Minimum direct gaps of crystals of three elements

This section reports the minimum direct gaps of 13 crystals of three elements. The values were computed at the TPSS level using Quantum ESPRESSO. Before these calculations, all structures were relaxed with r2SCAN. Unlike the other columns, the mean atomic mass comes from the formula alone.

| crystal | mean atomic mass (u) | minimum direct gap (eV) |
|---|---|---|
| Zr3HfO8 (Amm2) | 48.3 | 4.4 |
| K2PdCl4 (P4/mmm) | 46.6 | 1.6 |
| RbLiH2 (P4/mmm) | 23.6 | 2.2 |
| Li3NbO4 (Pnma) | 22.2 | 5.5 |
| ZrHf2O6 (P-3m1) | 60.5 | 3.8 |
| Cs3ZnBr5 (I4/mcm) | 96.0 | 4.1 |
| Rb2PtSi2 (P-3m1) | 84.4 | 0.2 |
| VCoSi (half-Heusler) | 46.0 | 1.1 |
| LiBO2 (P2_1/c) | 12.4 | 6.1 |
| K2NiCl4 (P4/mmm) | 39.8 | 0.6 |
| Na2IBr (P4/mmm) | 63.2 | 4.2 |
| CuBO2 (P2_1/c) | 26.6 | 1.8 |
| K2PtCl4 (P4/mmm) | 59.3 | 2.1 |

The minimum direct gap ranges from 0.2 eV for Rb2PtSi2 to 6.1 eV for LiBO2. No clear trend connects the mean atomic mass with the minimum direct gap here. In the sequence K2NiCl4 0.6 eV, K2PdCl4 1.6 eV, K2PtCl4 2.1 eV, each replacement down the group raises the minimum direct gap.